The table gives calculated values of the Fermi velocity, formation energy, volume per atom and density of states near the Fermi level for 16 crystals that contain tin. The calculations were done in VASP with PBEsol.

```
crystal               mean Fermi velocity (×10⁵ m/s)  formation energy (eV/atom)  volume per atom (Å³)  DOS within 0.2 eV of the Fermi level (states/eV per atom)
AuSn (R-3m)                                    13.51                     −0.1537                 22.27                                                       0.41
Cu2AgSn (Heusler)                              12.38                      0.0335                 15.32                                                       0.21
AuSn (Cmmm)                                    11.80                     −0.0547                 21.18                                                       0.44
Zn2HgSn (F-43m)                                11.32                      0.1935                 20.27                                                       0.39
Ag2HgSn (F-43m)                                10.00                      0.0971                 20.23                                                       0.41
Ge2Sn (antifluorite)                            9.47                      0.3472                 24.73                                                       0.63
LiSnPb2 (Heusler)                               7.96                     −0.0877                 26.20                                                       0.57
ZnCdNiSn (P3m1)                                 7.65                     −0.0442                 18.57                                                       0.52
SnBiF (P-6m2)                                   7.06                     −0.7974                 21.43                                                       0.50
MgNi2Sn (Heusler)                               6.60                     −0.3119                 14.14                                                       0.49
SnC (NiAs type)                                 6.44                      1.3816                 13.85                                                       0.30
NiAu2Sn (P4/mmm)                                5.13                     −0.0236                 16.40                                                       0.64
RuSnAs2 (R3m)                                   4.72                      0.1711                 23.71                                                       0.61
Ta2GeSn (P3m1)                                  4.24                      0.4577                 21.96                                                       0.54
V2Sn (I4/mmm)                                   3.27                     −0.1267                 15.38                                                       0.67
TbSnAs (P-6m2)                                  1.14                     −0.5561                 24.42                                                       3.00
```

Crystals with a higher Fermi velocity mostly have a lower density of states near the Fermi level, although this is a tendency and not a strict rule. Ge2Sn departs from this tendency: its Fermi velocity is higher than that of SnC (9.47 ×10⁵ m/s against 6.44 ×10⁵ m/s), yet its density of states near the Fermi level is higher (0.63 states/eV per atom against 0.30 states/eV per atom). The same kind of deviation appears for LiSnPb2 and MgNi2Sn. The Fermi velocity of LiSnPb2 is higher (7.96 ×10⁵ m/s against 6.60 ×10⁵ m/s), while its density of states near the Fermi level, 0.57 states/eV per atom, is higher than the value of 0.49 states/eV per atom for MgNi2Sn. Of the crystals in the table, TbSnAs has the highest density of states near the Fermi level, at 3.00 states/eV per atom, and Cu2AgSn has the lowest density of states near the Fermi level, at 0.21 states/eV per atom.